Computed maximum shift of a host atom and outward shift of the neighbours of silver vacancies in crystals that contain silver

This table covers 17 silver vacancies in crystals that contain silver. For each crystal it gives maximum shift of a host atom and outward shift of the neighbours, as calculated with PBEsol in VASP 6.6.1.

```
crystal,crystal structure,defect,max. shift of a host atom (Å),mean outward shift of neighbours (Å)
YAgO2,P6_3/mmc,"Ag vacancy, cell of 31 atoms",0.114,0.1
Ag3As,P6_3cm,"Ag vacancy (site 3 of 4), cell of 23 atoms",0.333,0.0
CdAg3,P6_3/mmc,"Ag vacancy, cell of 23 atoms",0.103,0.0
CuAg7O4,R-3m,"Ag vacancy (site 3 of 3), cell of 23 atoms",0.225,-0.2
LaAgSb2,P4/nmm,"Ag vacancy, cell of 31 atoms",0.111,0.0
Ag2O,Pn-3m,"Ag vacancy, cell of 23 atoms",0.292,-0.3
Ag12Sn3Sb,Pmm2,"Ag vacancy (site 5 of 8), cell of 31 atoms",0.089,0.0
MgCdAg2,Heusler,"Ag vacancy, cell of 31 atoms",0.118,-0.1
Li2AgAuO2,Fmmm,"Ag vacancy, cell of 35 atoms",0.142,0.1
CaAg,Cmcm,"Ag vacancy, cell of 23 atoms",0.052,0.0
AgBiS2,R-3m,"Ag vacancy, cell of 27 atoms",0.193,0.2
Ag,P6_3/mmc,"Ag vacancy (site 2 of 2), cell of 35 atoms",0.031,0.0
AgSe,zinc blende,"Ag vacancy, cell of 31 atoms",0.607,-0.6
MgAg2,Cmcm,"Ag vacancy, cell of 35 atoms",0.161,0.0
AgO,I4_1/a,"Ag vacancy (2-fold site), cell of 31 atoms",0.290,0.3
Al2CoAg,P4/mmm,"Ag vacancy, cell of 31 atoms",0.059,0.0
LiAg3O2,Ibam,"Ag vacancy (4-fold site), cell of 23 atoms",0.269,0.3
```

The maximum shift of a host atom does not follow the outward shift of the neighbours in any clear way here. At 0.607 Å, the Ag vacancy in AgSe has the largest maximum shift of a host atom in the table. At the other end stands the Ag vacancy in Ag, with 0.031 Å.